## Calculated band gap, volume per atom and density of crystals that contain chlorine

Here we collect the band gap, volume per atom and density of 10 crystals that contain chlorine. The values come from calculations with PBEsol, run in VASP 6.6.1. The mean atomic mass is not a calculated result. It follows from the formula.

| crystal | structure | band gap (eV) | volume per atom (Å³) | density (g/cm³) | mean atomic mass (u) |
|---|---|---|---|---|---|
| RbCl | P6_3/mmc | 4.638 | 43.327 | 2.32 | 60.5 |
| Cs2Sn2I3Cl3 | P-4m2 | 0.234 | 40.302 | 4.08 | 99.0 |
| Cs4IClF2 | P4/mnc | 3.775 | 35.809 | 4.24 | 91.5 |
| CaBrCl | P2_12_12 | 4.707 | 29.696 | 2.90 | 51.8 |
| Cs2IrCl6 | Fm-3m | 0.000 | 28.879 | 4.29 | 74.5 |
| In2SbCl | R-3m | 0.000 | 28.483 | 5.64 | 96.7 |
| K2GaAuCl6 | Fm-3m | 0.000 | 25.015 | 3.70 | 55.8 |
| Rb2ZnCoCl6 | P-3m1 | 0.000 | 24.594 | 3.43 | 50.8 |
| AlSbP2Cl2 | P2/m | 0.000 | 21.963 | 3.55 | 46.9 |
| Ag2AuCl3 | Cmcm | 0.167 | 21.115 | 6.80 | 86.5 |

There is a trend between the volume per atom and the band gap. Crystals with a larger volume per atom mostly show a larger band gap. An exception is Cs2IrCl6. Its volume per atom of 28.879 Å³ is larger than the 21.115 Å³ of Ag2AuCl3. Its band gap of 0.000 eV is smaller than the 0.167 eV of Ag2AuCl3.

Band gaps from PBEsol are typically below the measured values.